Table of change in volume per atom and distance to the site's neighbours for point defects in crystals that contain gallium

The table below holds change in volume per atom and distance to the site's neighbours for 11 point defects in crystals that contain gallium. All values were calculated with PET-MAD-S 1.6+D3(BJ) using UPET 0.3.1.

```
crystal,crystal structure,defect,change in volume (%),mean distance to neighbours (Å)
GaInTeSe,R3m,14.3% Br,2.069,2.807
GaSe,P-6m2,"In-doped, cell of 32 atoms",1.070,2.593
Ga7As3P4,R3,"In-doped, cell of 28 atoms",1.726,2.543
Ga5InAs3P3,Cm,16.7% S,0.541,2.492
Al2GaAs2P,P3m1,"Si-doped, cell of 24 atoms",0.348,2.383
Ga4AsP3,Amm2,"Zn-doped, cell of 32 atoms",-0.176,2.346
Ga2In5N7,R3m,20% Ge,-3.127,1.993
AlGa5P2N4,Cm,12.5% C,0.325,1.984
GaIn3N4,Cm,"Ge-doped, +1.2% biaxial strain in the (001) plane, cell of 32 atoms",-0.071,1.947
GaAlN2,P3m1,"Ge-doped, cell of 32 atoms",0.292,1.888
ZnGa2O4,spinel,"B-doped, cell of 56 atoms",-2.186,1.573
```

Where the change in volume per atom is larger, the distance to the site's neighbours is mostly larger too. Counterexample: change in volume per atom of Ge-doped GaAlN2 is larger than that of Ga2In5N7 with 20% Ge (0.292 %, -3.127 %), yet the distance to the site's neighbours of Ge-doped GaAlN2 is smaller (1.888 Å, 1.993 Å). Of all entries, GaInTeSe with 14.3% Br has the largest change in volume per atom and Ga2In5N7 with 20% Ge the smallest (2.069 % and -3.127 %).